Comparing volume per atom and band gap among crystals that contain barium

For 10 crystals that contain barium, the volume per atom and band gap were computed with r2SCAN. The program used was VASP. The table summarises the results.

| crystal | structure | volume per atom (Å³) | band gap (eV) |
|---|---|---|---|
| BaHfGa2O6 | P4/mmm | 11.273 | 2.267 |
| BaSi6N8 | Imm2 | 11.973 | 3.774 |
| BaSr2Hf3O9 | P-3m1 | 14.041 | 4.271 |
| Ba2MgGe2O7 | P-42_1m | 16.301 | 4.351 |
| Ba6SiGeO10 | I-42m | 16.995 | 3.919 |
| BaAg2O2 | P-3m1 | 17.510 | 0.201 |
| BaHgO2 | R-3m | 23.920 | 2.751 |
| Ba2CaN2 | I4/mmm | 25.891 | 0.000 |
| Ba2TeS | R-3m | 38.201 | 1.958 |
| K3Ba | Fm-3m | 74.283 | 0.000 |

There is a general tendency for the band gap to be smaller where the volume per atom is larger. Not every crystal fits this picture. For Ba2MgGe2O7 the volume per atom is 16.301 Å³, which is larger than the 11.273 Å³ of BaHfGa2O6, but for BaHfGa2O6 the band gap is 2.267 eV, and that of Ba2MgGe2O7, 4.351 eV, is larger.

It is useful to divide the table into two groups. For the 6 crystals that contain oxygen, the mean volume per atom is 16.673 Å³. For the other crystals it is 37.587 Å³. Among these crystals, the volume per atom is largest for K3Ba and smallest for BaHfGa2O6, with values of 74.283 Å³ and 11.273 Å³ respectively.